Computed density and mean nearest-neighbour distance of crystals that contain rhodium

The density and mean nearest-neighbour distance shown here were obtained from MACE-MPA-0 calculations in MACE 0.3.16 for 13 crystals that contain rhodium. The mean atomic mass was not calculated in the runs. It was worked out from the chemical formula.

| crystal | mean atomic mass (u) | density (g/cm³) | mean nearest-neighbour distance (Å) |
|---|---|---|---|
| LaRhSi3 (I4mm) | 65.2 | 5.9 | 2.55 |
| LiRhO2 (R-3m) | 35.5 | 6.0 | 2.12 |
| Al4Co2NiRh (P4/mmm) | 48.4 | 6.6 | 2.50 |
| Mn4Fe7RhSi4 (P-43m) | 51.6 | 7.6 | 2.41 |
| CeIn5Rh (P4/mmm) | 116.7 | 8.1 | 2.93 |
| NiRh2Te4 (Cm) | 110.7 | 8.3 | 2.65 |
| TiRh (P4/mmm) | 75.4 | 8.4 | 2.70 |
| Rh2Pb2O5 (P4/mmm) | 77.8 | 9.1 | 2.17 |
| Cu2Rh (I4/mmm) | 76.7 | 9.9 | 2.58 |
| Rh2Bi (antifluorite) | 138.3 | 11.6 | 2.68 |
| Pd3Rh (Cu3Au type) | 105.5 | 11.6 | 2.77 |
| Pd2Rh (CdI2 type) | 105.2 | 11.6 | 2.75 |
| Hf2VRh (Cmmm) | 127.7 | 12.1 | 2.82 |

When the crystals were compared, those with a higher mean atomic mass mostly also had a larger mean nearest-neighbour distance. Rh2Pb2O5 and LaRhSi3 went against this. With 77.8 u, Rh2Pb2O5 had a higher mean atomic mass than LaRhSi3, which had 65.2 u. Even so, the mean nearest-neighbour distance of Rh2Pb2O5, 2.17 Å, was smaller than that of LaRhSi3, 2.55 Å. Rh2Bi and Pd3Rh likewise went against the tendency. In our results Rh2Bi showed the higher mean atomic mass (138.3 u versus 105.5 u) together with a smaller mean nearest-neighbour distance (2.68 Å versus 2.77 Å).